## Mean nearest-neighbour distance, formation energy and density calculated for crystals that contain lead

MACE calculations at the MACE-MPA-0 level were carried out for 11 crystals that contain lead, and the resulting mean nearest-neighbour distance, formation energy and density are tabulated below. Mean atomic masses are obtained from the formulas alone and were not calculated.

```
crystal              mean atomic mass (u)  mean nearest-neighbour distance (Å)  formation energy (eV/atom)  density (g/cm³)
PbZrO3 (I4/m)                       69.28                                2.049                     -2.5673            6.325
TaPb2BiO6 (Amm2)                    90.03                                2.085                     -1.8583            8.508
Si4Ge3Sn3PbC5 (Pm)                  59.60                                2.086                      0.4630            5.668
LaZrAlPbO6 (F-43m)                  56.03                                2.114                     -2.9365            7.255
Ti2SnPb3O9 (P4/mmm)                 65.34                                2.148                     -2.1229            8.324
PbSbBrO2 (I4mm)                     88.17                                2.482                     -1.3369            7.082
CaPbO2 (P-6m2)                      69.82                                2.494                     -1.9745            7.165
Hg6PbS7 (R3m)                      116.80                                2.618                     -0.1594            6.855
Pb4TeSeO2 (P2/m)                   133.42                                2.681                     -0.6601            9.005
MgPb2SeS2 (Imm2)                    96.97                                2.790                     -0.7577            6.378
Pb3Te2Se (C2/m)                    159.30                                3.178                     -0.4725            7.858
```

The mean nearest-neighbour distance ranges from 2.049 Å for PbZrO3 to 3.178 Å for Pb3Te2Se. Crystals with a larger mean nearest-neighbour distance tend to have a higher mean atomic mass as well. This tendency is not followed by LaZrAlPbO6 and PbZrO3. Although LaZrAlPbO6 has the larger mean nearest-neighbour distance (2.114 Å against 2.049 Å), its mean atomic mass is lower (56.03 u against 69.28 u).